6 crystals of four elements with their band gaps, calculated with revPBE in GPAW 26.7.0. Geometries come from a relaxation with PBEsol. Mean atomic mass follows from the formula, not from the calculations.

```
crystal     structure  band gap (eV)  mean atomic mass (u)
In4Sb2PN         Pmm2            0.0                    93
Ta5MoC3N3        P3m1            0.0                    90
ZnCdSeS    I2_12_12_1            1.3                    72
ZrTiPb2O6         R3m            2.5                    65
Ba2ZrTiO6       Fm-3m            2.4                    51
TiSiSn2O8       I-4m2            2.1                    37
```

On the whole, the larger the band gap, the lower the mean atomic mass. Against the trend, ZrTiPb2O6 has a larger band gap than TiSiSn2O8, 2.5 eV against 2.1 eV, while its mean atomic mass of 65 u is higher than the 37 u of TiSiSn2O8. For the 3 crystals that contain titanium, the mean band gap is 2.3 eV, compared with 0.4 eV for the rest.

Some of these crystals exist only on paper, and calculations of this kind cannot tell whether they can be made.